Calculated Fermi velocity and density of states near the Fermi level of crystals that contain tin

This exercise uses 7 crystals that contain tin. Their Fermi velocity and density of states near the Fermi level come from calculations with LDA in PySCF. Structure relaxation was done earlier, with PBE. Note the mean atomic mass column. It is taken from the formula, not from the calculations.

```json
[
  {"crystal": "SiSn2C", "structure": "P3m1", "mean Fermi velocity (×10⁵ m/s)": 3.682, "DOS within 0.2 eV of the Fermi level (states/eV per atom)": 0.2, "mean atomic mass (u)": 69.4},
  {"crystal": "SiSn2Pb", "structure": "P3m1", "mean Fermi velocity (×10⁵ m/s)": 4.326, "DOS within 0.2 eV of the Fermi level (states/eV per atom)": 0.2, "mean atomic mass (u)": 118.2},
  {"crystal": "GeSn2Pb", "structure": "P3m1", "mean Fermi velocity (×10⁵ m/s)": 4.090, "DOS within 0.2 eV of the Fermi level (states/eV per atom)": 0.2, "mean atomic mass (u)": 129.3},
  {"crystal": "SnP", "structure": "I4mm", "mean Fermi velocity (×10⁵ m/s)": 13.406, "DOS within 0.2 eV of the Fermi level (states/eV per atom)": 0.3, "mean atomic mass (u)": 74.8},
  {"crystal": "CdSnTe2", "structure": "R-3m", "mean Fermi velocity (×10⁵ m/s)": 5.994, "DOS within 0.2 eV of the Fermi level (states/eV per atom)": 0.3, "mean atomic mass (u)": 121.6},
  {"crystal": "SiSn", "structure": "rock salt", "mean Fermi velocity (×10⁵ m/s)": 13.101, "DOS within 0.2 eV of the Fermi level (states/eV per atom)": 0.5, "mean atomic mass (u)": 73.4},
  {"crystal": "SiSn", "structure": "CsCl type", "mean Fermi velocity (×10⁵ m/s)": 13.893, "DOS within 0.2 eV of the Fermi level (states/eV per atom)": 0.5, "mean atomic mass (u)": 73.4}
]
```

Sort the crystals by density of states near the Fermi level. The Fermi velocity then mostly grows as well. So a higher density of states near the Fermi level tends to mean a higher Fermi velocity. Compare SiSn (rock salt) and SnP. The density of states near the Fermi level is higher for SiSn (rock salt), 0.5 states/eV per atom against 0.3 states/eV per atom. Still, the Fermi velocity of SiSn (rock salt) is lower, 13.101 ×10⁵ m/s against 13.406 ×10⁵ m/s.